Point defects in crystals that contain gallium and their distance to the site's neighbours, change in volume per atom and maximum gap near the Fermi level

The distance to the site's neighbours, change in volume per atom and maximum gap near the Fermi level were calculated for 11 point defects in crystals that contain gallium. The method is PBE. The program is VASP 6.6.1.

| crystal | crystal structure | defect | mean distance to neighbours (Å) | change in volume (%) | max. gap near the Fermi level (eV) |
|---|---|---|---|---|---|
| Al2GaSb2As | Imm2 | Sn-doped, cell of 30 atoms | 2.8120 | 2.6 | 0.239 |
| Ga2AsP | R3m | 25% Te | 2.7073 | 4.9 | 0.398 |
| AlGa2N3 | P3m1 | 25% Sn | 2.2045 | 4.2 | 0.604 |
| YScGaN3 | P3m1 | O-doped, cell of 24 atoms | 2.3130 | -0.1 | 0.820 |
| Ga4AsP3 | P3m1 | Se-doped, cell of 32 atoms | 2.5704 | 1.1 | 0.931 |
| ScGaN2 | R-3m | 12.5% Si | 2.5455 | 15.6 | 1.076 |
| GaP | zinc blende | 12.5% Mg | 2.4627 | 2.2 | 1.282 |
| Al5GaAsP5 | Cm | 10% S | 2.4482 | -0.6 | 1.470 |
| GaN | wurtzite | 12.5% Zn | 2.0215 | 0.6 | 1.571 |
| AlGaIn2O6 | R3 | Mg-doped, cell of 40 atoms | 2.1059 | 1.4 | 1.908 |
| GaAlN2 | P3m1 | Sc-doped, cell of 48 atoms | 2.0560 | 1.4 | 2.504 |

The distance to the site's neighbours ranges from 2.0215 Å for GaN with 12.5% Zn to 2.8120 Å for Sn-doped Al2GaSb2As. Crystals with a larger maximum gap near the Fermi level mostly have a smaller distance to the site's neighbours. One exception is ScGaN2 with 12.5% Si. It has a larger maximum gap near the Fermi level than AlGa2N3 with 25% Sn (1.076 eV against 0.604 eV), but a larger distance to the site's neighbours (2.5455 Å against 2.2045 Å). Among the crystals, 4 contain arsenic. On average, their distance to the site's neighbours is 2.6345 Å. The remaining crystals average 2.2442 Å.